**Computed c-axis product of resistivity and mean free path, minimum optical phonon frequency and c-axis Drude plasma energy of crystals of space group I4/mmm**

The data set covers 12 crystals of space group I4/mmm. For each crystal it gives c-axis product of resistivity and mean free path, minimum optical phonon frequency and c-axis Drude plasma energy, calculated with PBE using VASP.

```
crystal	c-axis product of resistivity and mean free path (×10⁻¹⁶ Ω m²)	min. optical phonon at Γ (cm⁻¹)	c-axis Drude plasma energy (eV)
Al2Co	21.2	225.4	2.8
Co2NiCu	7.0	181.0	6.1
NbAl3	62.3	167.6	1.7
Hf2TaC3	12.5	136.5	5.7
Pt2Si	6.6	128.5	8.9
Hf2Pd	12.3	109.4	4.5
TiGa3	15.7	105.5	4.2
NbW4	13.9	104.7	5.6
LaPd2Si2	8.5	98.5	6.1
LaCu2Si2	14.3	94.7	4.8
CuPdSn	16.9	73.3	4.9
Sc2Si2B	11.0	-51.2	5.0
```

- Sorting by minimum optical phonon frequency gives no clear order in c-axis Drude plasma energy.
- The minimum optical phonon frequency ranges from −51.2 cm⁻¹ for Sc2Si2B to 225.4 cm⁻¹ for Al2Co.
- For the 4 crystals that contain silicon, the minimum optical phonon frequency averages 67.6 cm⁻¹. For all others it averages 137.9 cm⁻¹.

Read a negative phonon frequency in this table as an imaginary one. An imaginary frequency indicates that the crystal is not stable in the listed structure.